For 13 crystals of four elements, the maximum instantaneous d-shell moment, maximum lasting d-shell moment and quasiparticle mass enhancement were calculated with PBEsol+DMFT, using w2dynamics 1.1.5 on the bands of Quantum ESPRESSO 7.5. The results are gathered in the table below. Before these calculations, the structures had been relaxed with another method, r2SCAN+rVV10. The DMFT results are for the paramagnetic state at 600 K.

```
crystal             max. instantaneous moment of a d shell (μB)  max. lasting moment of a d shell (μB)  mass enhancement
VMnSn2Se8 (P-1)                                           3.487                                  3.269              2.03
Pt2MoTe3Se3 (P3m1)                                        2.124                                  1.002              1.77
V2TeSe2S (P3m1)                                           2.025                                  0.829              1.79
Nb2Te2SeS (P3m1)                                          1.754                                  0.304              1.16
TiPt2Te3Se3 (P3m1)                                        1.522                                  0.232              1.20
TiMoTe2S2 (P-6m2)                                         1.753                                  0.214              1.12
NbSnSe2S2 (P-3m1)                                         1.712                                  0.213              1.16
TiMoTe2S2 (P3m1)                                          1.779                                  0.174              1.15
TiNbSe2S2 (P-3m1)                                         1.706                                  0.156              1.09
Mo2Te2SeS (P3m1)                                          1.766                                  0.092              1.08
Ti2TeSe2S (P3m1)                                          1.527                                  0.088              1.13
ZrMoTe2S2 (P-6m2)                                         1.745                                  0.086              1.02
TiMoSe2S2 (P3m1)                                          1.755                                  0.056              1.09
```

The quasiparticle mass enhancement ranges from 1.02 for ZrMoTe2S2 to 2.03 for VMnSn2Se8. There is a tendency in the table for the quasiparticle mass enhancement to be larger where the maximum lasting d-shell moment is larger. We should not read too much into this tendency. For TiMoTe2S2 (P-6m2) the maximum lasting d-shell moment is 0.214 μB and for TiMoTe2S2 (P3m1) it is 0.174 μB, so TiMoTe2S2 (P-6m2) has the larger maximum lasting d-shell moment. Its quasiparticle mass enhancement, however, is smaller, at 1.12 against 1.15. Among the crystals, 10 contain sulfur. Their mean quasiparticle mass enhancement is 1.18, against 1.67 for the other crystals.